**Films that contain aluminium: ionisation energy, electron affinity and band gap**

For 9 films that contain aluminium, the ionisation energy, electron affinity and band gap were computed with PBE0@PBE, using GPAW. The results are given in the table. The crystal structures had been relaxed with PBEsol before these calculations.

| crystal | crystal structure | film | ionisation energy (eV) | electron affinity (eV) | band gap (eV) |
|---|---|---|---|---|---|
| TaAlO4(010) | Pbcn | 11.3 Å | 8.7 | 2.7 | 6.05 |
| AlGaB2N4(010) | Cm | 5.7 Å | 6.6 | 2.2 | 4.47 |
| AlInO3(10-10) | P6_3/mmc | 5.6 Å | 7.7 | 3.8 | 3.90 |
| Al3GaP4(010) | Cm | 3.9 Å | 6.8 | 3.2 | 3.64 |
| Al2SbAs(11-20) | P3m1 | 8.4 Å | 5.8 | 3.3 | 2.51 |
| AlGaIn2As3P(010) | Cm | 8.2 Å | 5.9 | 3.4 | 2.44 |
| Al3In2As5(100) | Imm2 | 8.3 Å | 5.9 | 3.6 | 2.39 |
| Al4AsP3(010) | Cm | 9.8 Å | 6.4 | 4.2 | 2.24 |
| AlGa2Sb3(010) | Imm2 | 19.5 Å | 5.2 | 3.5 | 1.72 |

The band gap is largest for TaAlO4(010) (6.05 eV) and smallest for AlGa2Sb3(010) (1.72 eV). The ionisation energy and the band gap tend to go together in this table: a higher ionisation energy usually comes with a larger band gap. Compare Al4AsP3(010) with Al2SbAs(11-20). Although Al4AsP3(010) has the higher ionisation energy (6.4 eV versus 5.8 eV), its band gap of 2.24 eV is smaller than the 2.51 eV of Al2SbAs(11-20). If we separate out the 4 crystals that contain arsenic, their mean band gap comes to 2.40 eV, against 3.96 eV for the rest.